We calculated the minimum optical phonon frequency and maximum zone-centre phonon frequency without LO shift of 8 crystals of space group Imm2 with PBEsol, using SIESTA. The results are listed below. The mean atomic mass is not a calculated result. It follows directly from the formula.

| crystal | mean atomic mass (u) | min. optical phonon at Γ (cm⁻¹) | max. phonon at Γ, no LO shift (cm⁻¹) |
|---|---|---|---|
| GaIn2Sb2As | 103 | 39.70 | 224.53 |
| Ga2InAs3 | 80 | 58.09 | 263.42 |
| TaNbAs2 | 106 | 132.34 | 273.64 |
| SrZn2Si2 | 55 | 55.14 | 351.70 |
| AlGa2As3 | 65 | 75.58 | 358.40 |
| Al3WN2 | 49 | −118.41 | 668.75 |
| NbCd2C2 | 68 | 60.53 | 677.02 |
| NaNO2 | 17 | 128.95 | 1313.47 |

The maximum zone-centre phonon frequency without LO shift is highest for NaNO2, at 1313.47 cm⁻¹, and lowest for GaIn2Sb2As, at 224.53 cm⁻¹. The maximum zone-centre phonon frequency without LO shift and the mean atomic mass tend to move in opposite directions: a higher maximum zone-centre phonon frequency without LO shift usually comes with a lower mean atomic mass. NbCd2C2 and SrZn2Si2 run counter to this tendency. The maximum zone-centre phonon frequency without LO shift of NbCd2C2 (677.02 cm⁻¹) exceeds that of SrZn2Si2 (351.70 cm⁻¹), whereas the mean atomic mass of NbCd2C2 (68 u) is higher than that of SrZn2Si2 (55 u). Averaged over the 4 crystals that contain arsenic, the maximum zone-centre phonon frequency without LO shift is 280.00 cm⁻¹. For the rest it is 752.74 cm⁻¹. The table lists imaginary phonon frequencies as negative numbers. Where one appears, the structure is not stable in this form.